# Calculated c-axis phonon-limited resistivity at 300 K, basal-plane Drude plasma energy, product of resistivity and mean free path and volume per atom of crystals that contain silver

This table covers 18 crystals that contain silver. For each one it gives the c-axis phonon-limited resistivity at 300 K, basal-plane Drude plasma energy, product of resistivity and mean free path and volume per atom. We calculated these with r2SCAN, using the unnamed code.

```
crystal            c-axis phonon-limited resistivity at 300 K (μΩ cm)  basal-plane Drude plasma energy (eV)  resistivity × mean free path (×10⁻¹⁶ Ω m²)  volume per atom (Å³)
Cu2Ag (I4/mmm)                                                      3                                  8.77                                       7.731                13.446
CuAg (WC type)                                                      4                                  8.78                                       7.891                14.582
CuAg3 (I4/mmm)                                                      2                                  9.01                                       8.318                15.890
AgPd3 (I4/mmm)                                                     24                                  5.26                                       8.475                15.461
AlCu2Ag (P4mm)                                                      6                                  8.27                                       8.514                13.654
Cu3AgPt2 (P3m1)                                                     5                                  7.70                                       8.728                13.858
LiAg (WC type)                                                      8                                  8.07                                       9.326                16.256
AgAu3 (I4/mmm)                                                      3                                  8.22                                       9.678                17.458
AlAg (NiAs type)                                                   10                                  7.25                                      10.463                16.482
Ag3Sn (I4/mmm)                                                     12                                  7.24                                      11.174                18.872
InAg2Au (P-6m2)                                                     8                                  7.22                                      11.470                18.862
InAg5 (R32)                                                         5                                  7.08                                      11.969                17.944
CuAgSn (R-3m)                                                      23                                  7.17                                      12.848                19.278
InAg2Au (P3m1)                                                      7                                  6.66                                      13.003                18.759
SrGa2Ag3 (P6/mmm)                                                  22                                  4.44                                      14.035                20.853
CaAg2Ge2 (I4/mmm)                                                   8                                  4.94                                      15.785                20.371
Zr2Ag (I4/mmm)                                                     21                                  3.75                                      16.806                21.297
Ag2F (CdI2 type)                                                   79                                  5.62                                      23.545                14.817
```

Crystals with a higher basal-plane Drude plasma energy mostly have a lower c-axis phonon-limited resistivity at 300 K. This is a trend, not a strict rule. The trend does not hold for CuAgSn and CaAg2Ge2. CuAgSn has a basal-plane Drude plasma energy of 7.17 eV and CaAg2Ge2 one of 4.94 eV. Still, the c-axis phonon-limited resistivity at 300 K of CuAgSn is higher: 23 μΩ cm against 8 μΩ cm. One more exception is LiAg compared with InAg5. Its basal-plane Drude plasma energy is higher, 8.07 eV against 7.08 eV. Its c-axis phonon-limited resistivity at 300 K is higher, 8 μΩ cm against 5 μΩ cm. Of all the crystals, Ag2F has the highest c-axis phonon-limited resistivity at 300 K (79 μΩ cm). CuAg3 has the lowest c-axis phonon-limited resistivity at 300 K (2 μΩ cm).